### Crystals that contain tantalum, calculated Young's modulus, transverse speed of sound and longitudinal speed of sound

This table holds calculated Young's modulus, transverse speed of sound and longitudinal speed of sound for 10 crystals that contain tantalum. The method was MACE-MPA-0, and the program was MACE.

| crystal | structure | Young's modulus (GPa) | transverse speed of sound (km/s) | longitudinal speed of sound (km/s) |
|---|---|---|---|---|
| Ta3V2N5 | Amm2 | 355.33 | 3.39 | 6.575 |
| Ba2YTaO6 | P4/mmm | 177.64 | 3.23 | 5.716 |
| Ta3NbAl4O16 | Immm | 276.26 | 4.09 | 7.290 |
| TiTaAl4 | Imma | 188.35 | 3.54 | 6.393 |
| Ta2W2CN | P2/m | 248.29 | 2.38 | 4.971 |
| TaGaN2 | P3m1 | 137.87 | 2.34 | 5.084 |
| ScTaPd2Sn2 | R3m | 106.47 | 2.09 | 4.379 |
| Ta4Co7Cu | C2/m | 204.96 | 2.42 | 5.061 |
| HfTaC2 | P4/mmm | 560.49 | 4.13 | 6.862 |
| TaRuSe4 | P2_1/c | 133.83 | 2.45 | 4.910 |

In most cases, where the Young's modulus is higher, the longitudinal speed of sound is higher. Ta2W2CN goes against this. Its Young's modulus is higher than that of Ba2YTaO6 (248.29 GPa against 177.64 GPa). Yet its longitudinal speed of sound is lower (4.971 km/s against 5.716 km/s). The Young's modulus spans from 106.47 GPa for ScTaPd2Sn2 to 560.49 GPa for HfTaC2.